### Computed minimum optical phonon frequency, elastic constant C13 and maximum zone-centre phonon frequency without LO shift for crystals of three elements

The following table holds 17 crystals of three elements together with their minimum optical phonon frequency, elastic constant C13 and maximum zone-centre phonon frequency without LO shift, all calculated by me with rev-vdW-DF2 in Quantum ESPRESSO.

| crystal | structure | min. optical phonon at Γ (cm⁻¹) | C13 (GPa) | max. phonon at Γ, no LO shift (cm⁻¹) |
|---|---|---|---|---|
| ZnSnO2 | P4mm | 145 | 14.14 | 516.71 |
| Si3SnO6 | R3 | 142 | 7.48 | 663.54 |
| SnPbO2 | P4mm | 96 | 15.69 | 423.97 |
| SnPb3O6 | R3 | 83 | 40.72 | 560.07 |
| La2GeBr2 | R-3m | 66 | 13.07 | 187.62 |
| PbIBr | P3m1 | 61 | 9.39 | 117.02 |
| P2Te2Se | R-3m | 61 | 20.40 | 315.61 |
| Al2TeSe | R3m | 55 | 9.71 | 435.17 |
| AlSiSe | R-3m | 54 | 12.08 | 488.38 |
| As2Te2Se | R-3m | 53 | 22.71 | 213.39 |
| Ga2TeSe | R3m | 49 | 11.93 | 280.74 |
| AlSiTe | R-3m | 44 | 10.05 | 472.32 |
| LaTeCl | P6_3mc | 44 | 33.97 | 184.31 |
| In2TeSe | R3m | 35 | 12.30 | 202.41 |
| MoTeSe | P6_3mc | 26 | 13.47 | 315.16 |
| Cd3H4O5 | P-3m1 | 25 | 20.65 | 3743.77 |
| TaWTe4 | P-6m2 | 21 | 11.18 | 228.89 |

- The elastic constant C13 is highest for SnPb3O6, with 40.72 GPa, and lowest for Si3SnO6, with 7.48 GPa.
- Knowing the elastic constant C13 of a crystal in this table tells me little about its maximum zone-centre phonon frequency without LO shift.
- For P2Te2Se the elastic constant C13 is 20.40 GPa, for Cd3H4O5 it is 20.65 GPa, nearly the same value. The maximum zone-centre phonon frequency without LO shift, in contrast, is 315.61 cm⁻¹ for P2Te2Se and 3743.77 cm⁻¹ for Cd3H4O5.